### Formation energy, density, volume per atom and band gap for a set of crystals that contain oxygen

This table lists the formation energy, density, volume per atom and band gap of 10 crystals that contain oxygen, which I calculated with LDA in the unnamed plane-wave code.

| crystal | structure | formation energy (eV/atom) | density (g/cm³) | volume per atom (Å³) | band gap (eV) |
|---|---|---|---|---|---|
| YTaO4 | P2/c | −3.632 | 7.9 | 11.75 | 4.01 |
| ScTaO4 | Cmmm | −3.491 | 7.0 | 11.48 | 2.59 |
| BaSrTiSnO6 | Pmm2 | −3.039 | 6.4 | 12.62 | 3.05 |
| Nb2O5 | Pbam | −2.850 | 3.8 | 16.64 | 2.56 |
| HfTi2Pb3O9 | Cm | −2.684 | 9.2 | 12.57 | 2.08 |
| NbInO4 | Cmmm | −2.516 | 6.3 | 12.00 | 2.09 |
| Y2MnRuO6 | Fm-3m | −2.403 | 6.7 | 10.69 | 0.00 |
| Sr5CaGeSnO2 | Amm2 | −1.684 | 4.9 | 23.97 | 0.00 |
| CdSnO2 | P4mm | −1.183 | 6.8 | 16.05 | 0.40 |
| InBiTeO2 | I4mm | −1.106 | 8.8 | 18.23 | 0.00 |

On the whole, a larger band gap goes with a lower formation energy in this table. This does not hold for CdSnO2 and Y2MnRuO6: CdSnO2 has the larger band gap of the two, 0.40 eV against 0.00 eV, and still the higher formation energy, −1.183 eV/atom against −2.403 eV/atom.